# Table of minimum direct gaps for crystals that contain carbon

Calculated minimum direct gaps are given here for 10 crystals that contain carbon. The method is G0W0@HSE06, and the program is VASP. Before these calculations, all structures were relaxed with HSE06+D3. Unlike the other columns, the mean atomic mass follows directly from the formula.

```
crystal           mean atomic mass (u)  minimum direct gap (eV)
H5C9SClO (P-1)                    11.6                     3.36
H4CN2O (P-42_1m)                   7.5                     8.41
CO2 (Pbcn)                        14.7                    11.00
CS2 (Pbcn)                        25.4                     6.27
H4CSN2 (Pmc2_1)                    9.5                     6.34
Te2C (Pbcn)                       89.1                     2.49
H4SeCN2 (Pmc2_1)                  15.4                     5.70
H4CN2O (Pnma)                      7.5                     8.37
Se2C (Pbcn)                       56.7                     4.83
TeH4CN2 (Pnma)                    21.5                     5.14
```

Where the minimum direct gap is larger, the mean atomic mass is usually lower. One exception is CS2. Its minimum direct gap of 6.27 eV exceeds the 3.36 eV of H5C9SClO. Its mean atomic mass, 25.4 u, is nevertheless higher than the 11.6 u of H5C9SClO. Calculations of this kind do not show whether all of these crystals can be made. Some of them exist only on paper.